Carbon-doped crystals: substitution energy, change in volume per atom and distance to the site's neighbours

We report the substitution energy, change in volume per atom and distance to the site's neighbours of 9 carbon-doped crystals, calculated at the PET-OMAD-S level with UPET.

| crystal | crystal structure | defect | substitution energy (eV) | change in volume (%) | mean distance to neighbours (Å) |
|---|---|---|---|---|---|
| CaN2 | I4/mmm | C-doped, cell of 24 atoms | 0.440 | 1.3 | 1.21 |
| ScRh3B | Pm-3m | C-doped, cell of 35 atoms | 0.897 | −0.3 | 2.01 |
| Cu3N | ReO3 type | C-doped, cell of 32 atoms | 1.117 | 0.3 | 1.88 |
| ZrTiVN3 | P3m1 | C-doped, cell of 24 atoms | 1.280 | 0.5 | 2.04 |
| ReB2 | P6_3/mmc | C-doped, cell of 24 atoms | 1.510 | −0.6 | 1.78 |
| TiN | I4/mmm | C-doped, −0.75% biaxial strain in the (001) plane, cell of 32 atoms | 1.755 | 0.2 | 2.07 |
| Si5Ge4Sn | Imm2 | C-doped, cell of 50 atoms | 1.857 | −2.4 | 2.06 |
| Ni2B | I4/mcm | C-doped, cell of 24 atoms | 2.249 | −0.2 | 2.11 |
| AlRe3 | Cmcm | C-doped, cell of 24 atoms | 2.957 | −4.2 | 2.53 |

With 2.957 eV, the substitution energy of C-doped AlRe3 is the highest in the set. At the other end, C-doped CaN2 has 0.440 eV. A higher substitution energy mostly goes with a larger distance to the site's neighbours, though not in every case. Compared with C-doped ScRh3B, C-doped ReB2 has a higher substitution energy (1.510 eV versus 0.897 eV) and yet a smaller distance to the site's neighbours (1.78 Å versus 2.01 Å). The 4 crystals that contain nitrogen have a mean substitution energy of 1.148 eV, the others 1.894 eV.

Only neutral defects are treated, and each energy refers to exchange of atoms with the pure elements.